Table of crystals that contain tin with bulk modulus, minimum direct gap and Debye temperature

Here we collect bulk modulus, minimum direct gap and Debye temperature of 15 crystals that contain tin, each value calculated with LDA using CP2K 2026.2.

```
crystal,structure,bulk modulus (GPa),minimum direct gap (eV),elastic Debye temperature (K)
Si5Sn2Pb,P-42m,69.81,0.177,341.9
TiSn3S8,R-3m,46.61,0.269,308.5
Si7Sn3,R3m,75.66,0.272,412.4
Si5Sn3,P-4m2,72.43,0.293,378.6
Si5Sn,I-4m2,85.20,0.304,484.5
SiSn,wurtzite,66.19,0.314,338.6
SiSn,P-6m2,65.90,0.325,335.4
Si5GeSn2,P-42m,76.86,0.348,410.9
Ge2SnTe2Se,P3m1,45.14,0.366,237.4
Si3Sn,Cmcm,79.76,0.435,436.8
CsSnAs,P6_3mc,31.05,0.469,188.3
RbKSn2O3,R-3m,36.68,0.817,263.4
SnS2,I-42d,23.51,1.636,206.9
SnC,zinc blende,145.10,2.283,510.0
MgSnO3,R-3,157.16,3.005,574.4
```

- We see a general tendency for a higher Debye temperature to go with a higher bulk modulus.
- Si7Sn3 and Si5GeSn2 do not fit the tendency. With the higher Debye temperature (412.4 K against 410.9 K), Si7Sn3 still has the lower bulk modulus (75.66 GPa against 76.86 GPa).
- The bulk modulus spans from 23.51 GPa for SnS2 to 157.16 GPa for MgSnO3.